Using PET-OMAD-S in UPET, I worked out the volume per atom and formation energy for 6 crystals that contain tungsten, and these calculated values make up the table below.

| crystal | structure | volume per atom (Å³) | formation energy (eV/atom) |
|---|---|---|---|
| Ta3WC2N2 | Cm | 10.7 | −0.796 |
| TaV2WCN3 | P3m1 | 9.5 | −0.832 |
| WSb2 | Pnnm | 22.6 | 0.338 |
| VW | Cmmm | 14.4 | −0.072 |
| W3Mo | P2_1/m | 15.6 | −0.002 |
| W5Ge3 | I4/mcm | 15.0 | 0.135 |

In most cases a larger volume per atom goes with a higher formation energy. One exception concerns W3Mo and W5Ge3. The volume per atom is larger for W3Mo (15.6 Å³) than for W5Ge3 (15.0 Å³), while the formation energy of W3Mo, at −0.002 eV/atom, is lower than that of W5Ge3, at 0.135 eV/atom. The volume per atom ranges from 9.5 Å³ for TaV2WCN3 up to 22.6 Å³ for WSb2.